### Results for crystals of space group P3m1: bulk modulus and maximum zone-centre phonon frequency without LO shift

We ran WC calculations in SIESTA 5.4.2 for 7 crystals of space group P3m1, and the table gives their bulk modulus and maximum zone-centre phonon frequency without LO shift.

```
crystal     bulk modulus (GPa)  max. phonon at Γ, no LO shift (cm⁻¹)
Zn2HgTe2Se               50.76                                 198.5
ZnHgTeSe                 51.65                                 211.9
Hg2SeS                   55.15                                 254.9
Ga2SbAs                  57.64                                 253.1
Al2SbAs                  60.25                                 356.4
CuAsS2                   91.10                                 357.9
B2SbAs                  111.42                                 661.7
```

In most pairs, the crystal with the higher maximum zone-centre phonon frequency without LO shift also has the higher bulk modulus. An exception appears with Hg2SeS (maximum zone-centre phonon frequency without LO shift 254.9 cm⁻¹, bulk modulus 55.15 GPa) and Ga2SbAs (maximum zone-centre phonon frequency without LO shift 253.1 cm⁻¹, bulk modulus 57.64 GPa): the crystal with the higher maximum zone-centre phonon frequency without LO shift, Hg2SeS, has the lower bulk modulus. B2SbAs tops the table in bulk modulus with 111.42 GPa, while Zn2HgTe2Se comes last with 50.76 GPa. Of the crystals in the table, 3 contain selenium. Their mean bulk modulus is 52.52 GPa, and that of the others is 80.10 GPa. Compare Al2SbAs and CuAsS2. Their maximum zone-centre phonon frequencies without LO shift are nearly equal (356.4 cm⁻¹ against 357.9 cm⁻¹), yet the bulk modulus of Al2SbAs is 60.25 GPa and that of CuAsS2 is 91.10 GPa.